**Calculated band gaps for crystals that contain caesium**

Calculated band gaps for 15 crystals that contain caesium. Method B3LYP, program VASP. Geometry from a prior relaxation with PBE. Mean atomic mass is not a calculated result. It follows from the formula.

| crystal | structure | band gap (eV) | mean atomic mass (u) |
|---|---|---|---|
| Cs2SnI6 | Fm-3m | 1.4 | 127.3 |
| Cs2SnI4Cl2 | I4/mmm | 1.8 | 107.0 |
| Cs2SnI3Cl3 | Fmm2 | 2.0 | 96.8 |
| Cs2MnNiI6 | P-3m1 | 2.6 | 114.1 |
| CsFeS2 | Immm | 2.8 | 63.2 |
| Cs2SnICl5 | I4mm | 3.0 | 76.5 |
| Cs3PBr6 | Fm-3m | 3.8 | 90.9 |
| Cs2SnCl6 | Fm-3m | 4.2 | 66.4 |
| CsI | CsCl type | 5.1 | 129.9 |
| CsAsH2O4 | P2_1/m | 5.9 | 34.2 |
| Cs2AsPH4O8 | Pm | 6.1 | 31.5 |
| CsSrBrCl2 | P4/mmm | 6.2 | 74.3 |
| CsPH2O4 | P2_1/m | 7.1 | 28.7 |
| CsRbGeF6 | F-43m | 8.4 | 45.0 |
| CsRbSiF6 | F-43m | 9.3 | 40.1 |

- Of all entries, CsRbSiF6 has the largest band gap and Cs2SnI6 the smallest (9.3 eV and 1.4 eV).
- Crystals with a larger band gap mostly have a lower mean atomic mass.
- CsI vs Cs2SnI3Cl3: the band gap of CsI is larger (5.1 eV vs 2.0 eV), its mean atomic mass higher (129.9 u vs 96.8 u). Contrary to the trend.
- CsRbGeF6 and Cs2AsPH4O8 also go against the trend: CsRbGeF6 has the larger band gap (8.4 eV vs. 6.1 eV), but its mean atomic mass is higher (45.0 u vs. 31.5 u).